Results for crystals of space group Immm: mean nearest-neighbour distance, formation energy and density

Scope: 9 crystals of space group Immm. Quantities: mean nearest-neighbour distance, formation energy and density. Method: SevenNet-l3i5, run in SevenNet. The mean atomic mass is given for reference. It comes from the formula, not from the calculations.

| crystal | mean nearest-neighbour distance (Å) | mean atomic mass (u) | formation energy (eV/atom) | density (g/cm³) |
|---|---|---|---|---|
| Fe2MoB4 | 1.943 | 36 | −0.4221 | 7.1 |
| YCr2B6 | 1.931 | 29 | −0.5870 | 5.2 |
| SiSnPb2O8 | 1.936 | 57 | −1.3544 | 7.7 |
| Hf2NbN3 | 2.236 | 82 | −1.5346 | 11.9 |
| ZrTi4N5 | 2.131 | 35 | −1.7172 | 5.8 |
| Sr2CuO3 | 2.151 | 48 | −2.0913 | 5.3 |
| Sc3Ti2N3O4 | 1.974 | 28 | −2.2160 | 4.1 |
| Zr4NbO10 | 2.210 | 41 | −3.0514 | 6.1 |
| Zr4HfO10 | 2.215 | 47 | −3.3149 | 6.9 |

The extremes of formation energy are −0.4221 eV/atom for Fe2MoB4 and −3.3149 eV/atom for Zr4HfO10. Most crystals with a larger mean nearest-neighbour distance show a lower formation energy. Compare Hf2NbN3 and Sc3Ti2N3O4. The mean nearest-neighbour distance is 2.236 Å for Hf2NbN3 and 1.974 Å for Sc3Ti2N3O4, and the formation energy is −1.5346 eV/atom for Hf2NbN3 and −2.2160 eV/atom for Sc3Ti2N3O4. The crystal with the larger mean nearest-neighbour distance thus has the higher formation energy, against the tendency. For the 5 crystals that contain oxygen, the mean formation energy is −2.4056 eV/atom, compared with −1.0652 eV/atom for the others.